Band gap, effective hole mass, formation energy and mean nearest-neighbour distance of crystals that contain silicon

Using VASP 6.6.1 with r2SCAN, we obtained the band gap, effective hole mass, formation energy and mean nearest-neighbour distance of 7 crystals that contain silicon, listed in the table below.

| crystal | band gap (eV) | hole mass (mₑ) | formation energy (eV/atom) | mean nearest-neighbour distance (Å) |
|---|---|---|---|---|
| ScNbSi2O8 (I-4m2) | 3.339 | 2.442 | -3.1890 | 1.70 |
| HfTiSi2O8 (Pmmm) | 1.960 | 2.032 | -3.0648 | 1.85 |
| ZrHfSi2O8 (Amm2) | 3.582 | 1.490 | -2.9016 | 1.85 |
| Si3N4 (P6_3/m) | 4.986 | 1.013 | -1.3312 | 1.73 |
| Sr2SiGeO6 (P4/mmm) | 1.877 | 0.941 | -2.7500 | 1.99 |
| Si5Ge7P16 (P1) | 0.530 | 0.676 | 0.0727 | 2.26 |
| Si5Ge6Sn (Pm) | 0.494 | 0.143 | 0.0482 | 2.41 |

No crystal in the table exceeds the band gap of Si3N4, and none falls below that of Si5Ge6Sn. The band gap and the mean nearest-neighbour distance tend to move in opposite directions. Where the band gap is larger, the mean nearest-neighbour distance is mostly smaller. Compare ZrHfSi2O8 and ScNbSi2O8: the band gap is 3.582 eV for ZrHfSi2O8 and 3.339 eV for ScNbSi2O8, while the mean nearest-neighbour distance is 1.85 Å and 1.70 Å. Against the tendency, the mean nearest-neighbour distance of ZrHfSi2O8 is larger. Averaged over the 3 crystals that contain germanium, the band gap is 0.967 eV. The remaining crystals average 3.467 eV.